We calculated the mean nearest-neighbour distance, minimum direct gap and effective electron mass for 8 crystals of space group R3m and collected the results in the table below. The method was PBEsol, and the program was VASP. We did not calculate the mean atomic mass. It came straight from the formula of each crystal.

```
crystal,mean nearest-neighbour distance (Å),mean atomic mass (u),minimum direct gap (eV),electron mass (mₑ)
AlIn3SbP3,2.4924,73,0.35,0.070
Mg2ZnCd2Te5,2.7431,98,1.03,0.101
Zn4PbSeS4,2.3873,68,1.24,0.983
NaBiTeSe,3.0089,110,1.33,0.140
MgCd3S4,2.4938,61,1.34,0.151
Al2CS,2.0335,25,1.68,0.317
AlGa4N5,1.9284,38,2.02,0.186
Na3LiICl3,2.8045,39,2.74,0.382
```

Next we compared the minimum direct gap with the mean atomic mass. Crystals with a larger minimum direct gap mostly had a lower mean atomic mass, though not in every case. Not all crystals followed this. Compared with AlIn3SbP3, NaBiTeSe had a larger minimum direct gap, 1.33 eV against 0.35 eV, and still a higher mean atomic mass, 110 u against 73 u.